Values of minimum direct gaps were calculated for 15 crystals that contain tellurium using WC in Elk 10.4.9 and are tabulated here. Geometries come from a prior relaxation with PBE. The column for mean atomic mass is derived from the formula of each crystal and involves no calculation.

| crystal | minimum direct gap (eV) | mean atomic mass (u) |
|---|---|---|
| CaTiTeO2 (P4/mmm) | 0.820 | 49.51 |
| ZnCd2Te2Se (P3m1) | 0.263 | 104.06 |
| LiInTe2 (P-4m2) | 0.720 | 94.24 |
| RuTe2 (Pnnm) | 0.993 | 118.76 |
| ZnTe (zinc blende) | 0.972 | 96.49 |
| PbTe (zinc blende) | 1.166 | 167.40 |
| ZnCdTe2 (P3m1) | 0.497 | 108.25 |
| PbTe (rock salt) | 0.754 | 167.40 |
| MgCdTe2 (P3m1) | 1.122 | 97.98 |
| Zn2TeSe (R3m) | 0.347 | 84.33 |
| BeTe (wurtzite) | 2.686 | 68.31 |
| Zn2TeSe (P3m1) | 0.315 | 84.33 |
| CdTe (zinc blende) | 0.479 | 120.00 |
| GeSnTe2 (R3m) | 0.528 | 111.63 |
| MgCdTeS (R3m) | 0.662 | 74.09 |

Sorting by minimum direct gap does not produce any recognizable order in the mean atomic mass. Splitting the table, the 3 crystals that contain selenium give a mean minimum direct gap of 0.308 eV and the others a mean of 0.950 eV. The largest and smallest values of minimum direct gap are found for BeTe (2.686 eV) and ZnCd2Te2Se (0.263 eV) respectively.